### Calculated surface energy and mean nearest-neighbour distance of films with (110) faces that contain aluminium

Below are calculated surface energy and mean nearest-neighbour distance for 13 films with (110) faces that contain aluminium. The values come from PET-OMat-S calculations run in UPET 0.3.1.

```
crystal        crystal structure   film  surface energy (J/m²)  mean nearest-neighbour distance (Å)
AlN(110)             zinc blende  9.2 Å                  2.293                                1.857
MnAlFe2(110)             Heusler  7.9 Å                  2.362                                2.440
Al5Co4Pt(110)             P4/mmm  5.9 Å                  1.935                                2.472
MnAlNiPd(110)               P4mm  6.3 Å                  1.424                                2.484
MnAl2Cu(110)              P4/mmm  8.0 Å                  1.501                                2.562
Al2CuRu(110)              P4/mmm  6.4 Å                  1.660                                2.568
AlCuTe2(110)               I-42d  8.5 Å                  0.322                                2.568
Mn2AlGa(110)                Pmmm  8.7 Å                  1.405                                2.603
Al4W(110)                   I4/m  4.6 Å                  1.573                                2.649
Al2CuAg(110)                P4mm  9.9 Å                  0.987                                2.657
Mn2AlAu(110)                Pmmm  6.7 Å                  1.230                                2.669
Al(110)                      fcc  8.5 Å                  0.921                                2.771
Sc2ZnAl(110)             Heusler  4.7 Å                  1.258                                2.851
```

Crystals with a higher surface energy tend to have a smaller mean nearest-neighbour distance. Sc2ZnAl(110) has a higher surface energy than AlCuTe2(110), 1.258 J/m² against 0.322 J/m², but a larger mean nearest-neighbour distance, 2.851 Å against 2.568 Å. This runs against the trend. The largest mean nearest-neighbour distance belongs to Sc2ZnAl(110) and the smallest mean nearest-neighbour distance to AlN(110).